**Point defects in crystals that contain titanium: calculated defect formation energy, maximum shift of a host atom and outward shift of the neighbours**

The table gives the defect formation energy, maximum shift of a host atom and outward shift of the neighbours calculated for 8 point defects in crystals that contain titanium. The calculations were performed with UPET 0.3.1 at the PET-MAD-S 1.6 level.

| crystal | crystal structure | defect | defect formation energy (eV) | max. shift of a host atom (Å) | mean outward shift of neighbours (Å) |
|---|---|---|---|---|---|
| Ti5Nb | P6/mmm | Ti-on-Nb antisite, cell of 36 atoms | -0.09 | 0.01 | 0.0 |
| Ti2TaNbAl12 | Pmmm | Ta-on-Ti antisite, cell of 32 atoms | 0.21 | 0.01 | 0.0 |
| TiAlPt2 | P4/mmm | Al-on-Ti antisite, −1% biaxial strain in the (001) plane, cell of 48 atoms | 0.30 | 0.02 | 0.0 |
| HfTi3N4 | R-3m | Hf vacancy, cell of 31 atoms | 2.17 | 0.09 | 0.0 |
| Zr3TiN4 | P4/mmm | Zr vacancy (site 2 of 2), +0.75% biaxial strain in the (001) plane, cell of 31 atoms | 3.33 | 0.17 | 0.0 |
| Ti3NbO8 | Cmmm | Ti vacancy (site 2 of 2), cell of 23 atoms | 10.20 | 0.19 | 0.1 |
| Ti2AlN | P6_3/mmc | Al-on-N antisite, cell of 32 atoms | 9.05 | 0.23 | 0.2 |
| LiTiS2 | P-3m1 | S vacancy, cell of 35 atoms | 3.48 | 0.37 | 0.3 |

The defect formation energy ranges from -0.09 eV for the Ti-on-Nb antisite in Ti5Nb to 10.20 eV for the Ti vacancy in Ti3NbO8. On the whole, crystals with a larger maximum shift of a host atom are found to have a higher defect formation energy. A deviation is observed for the S vacancy in LiTiS2 compared with the Ti vacancy in Ti3NbO8. Its maximum shift of a host atom is larger (0.37 Å against 0.19 Å), but its defect formation energy (3.48 eV) is lower than that of the Ti vacancy in Ti3NbO8 (10.20 eV).